The table below lists the lattice parameter b, formation energy, lattice parameter a and density of 6 crystals of space group C2/m that contain platinum, all calculated with HSE06 in the unnamed code.

| crystal | b (Å) | formation energy (eV/atom) | a (Å) | density (g/cm³) |
|---|---|---|---|---|
| TaPt5 | 3.8767 | −0.66 | 8.9742 | 20.8 |
| Ni2Pt2W | 3.7136 | −0.19 | 8.2855 | 17.3 |
| Ti2Co3PtIr2 | 5.3328 | −0.34 | 8.9734 | 13.7 |
| Fe2Ni4Pt3 | 3.8253 | −0.37 | 11.3932 | 13.0 |
| PdPt3Si8 | 5.5666 | −0.44 | 11.3020 | 8.1 |
| Pd3PtSi8 | 5.5413 | −0.33 | 11.4252 | 6.5 |

On the whole, the lattice parameter a goes down as the density goes up: where the density is higher, the lattice parameter a is mostly smaller. An example that does not fit is TaPt5, whose density of 20.8 g/cm³ is higher than the 17.3 g/cm³ of Ni2Pt2W, while its lattice parameter a, at 8.9742 Å, is larger than the 8.2855 Å of Ni2Pt2W.